Here are 6 crystals of space group P2/m with their Debye temperature, refractive index and bulk modulus. The values come from PBEsol calculations run in the unnamed plane-wave code.

```
crystal    elastic Debye temperature (K)  long-wavelength refractive index  bulk modulus (GPa)
AlGaCu2O4                            541                               2.4              174.63
ZrHf3O8                              498                               2.2              218.75
LuScF6                               402                               1.6               98.55
LuYF6                                386                               1.6               87.88
LaLuF6                               324                               1.6               76.21
Li2YSbSe4                            270                               3.2               44.07
```

The highest Debye temperature here belongs to AlGaCu2O4, at 541 K. The lowest Debye temperature belongs to Li2YSbSe4, at 270 K. Going up in Debye temperature, the bulk modulus mostly goes up as well: a higher Debye temperature tends to come with a higher bulk modulus. One exception is AlGaCu2O4 compared with ZrHf3O8: the Debye temperature of AlGaCu2O4 is higher (541 K against 498 K), but its bulk modulus is lower, at 174.63 GPa against 218.75 GPa.